# Calculated band gaps for crystals of space group R32 that contain oxygen

The values in this table are band gaps for 8 crystals of space group R32 that contain oxygen, calculated in FLEUR at the WC level. For the structures themselves, a relaxation with PBEsol was done first, and these calculations start from it. The mean atomic mass in the table is not a calculated result. It follows directly from the formula.

\begin{tabular}{lrr}
\hline
crystal & mean atomic mass (u) & band gap (eV) \\
\hline
HgGeO3 & 64.2 & 0.00 \\
HfFe2PbO6 & 59.3 & 0.00 \\
HfZnO3 & 58.4 & 3.29 \\
CdSnO3 & 55.8 & 0.48 \\
ZnSnO3 & 46.4 & 1.13 \\
AlInO3 & 38.0 & 2.47 \\
AlGaO3 & 28.9 & 4.01 \\
ScAlO3 & 24.0 & 4.37 \\
\hline
\end{tabular}

If you compare mean atomic masses and band gaps, the crystals with the higher mean atomic masses mostly have the smaller band gaps. An example that does not fit is HfZnO3 against ZnSnO3: 58.4 u against 46.4 u in mean atomic mass, but 3.29 eV against 1.13 eV in band gap, so the band gap of HfZnO3 is larger. Compare HfFe2PbO6 with HfZnO3: the mean atomic mass is 59.3 u versus 58.4 u, nearly equal, but the band gap is 0.00 eV versus 3.29 eV.